For 9 crystals of space group Amm2, the density, mean nearest-neighbour distance and formation energy were calculated with PBE using Quantum ESPRESSO. The results are collected in the following table.

| crystal | density (g/cm³) | mean nearest-neighbour distance (Å) | formation energy (eV/atom) |
|---|---|---|---|
| MgCd2GeO4 | 5.574 | 2.04 | -1.2958 |
| ZrHf3N2 | 11.532 | 2.24 | -1.2427 |
| ScZr2Ru3P3 | 7.544 | 2.54 | -1.1476 |
| Ni2Pt4Si3 | 13.287 | 2.38 | -0.6191 |
| Nb2SiN | 6.646 | 2.28 | -0.4653 |
| La2CdPb | 7.468 | 3.23 | -0.4439 |
| Co5Ir | 11.609 | 2.49 | 0.0202 |
| Al3B5C | 3.124 | 1.91 | 0.1190 |
| In3B5C | 5.796 | 1.96 | 0.4328 |

Sorting the crystals by density does not bring out any consistent trend in the formation energy. For ScZr2Ru3P3 and La2CdPb, the density values of 7.544 g/cm³ and 7.468 g/cm³ are nearly equal, whereas the formation energy values of -1.1476 eV/atom and -0.4439 eV/atom are not.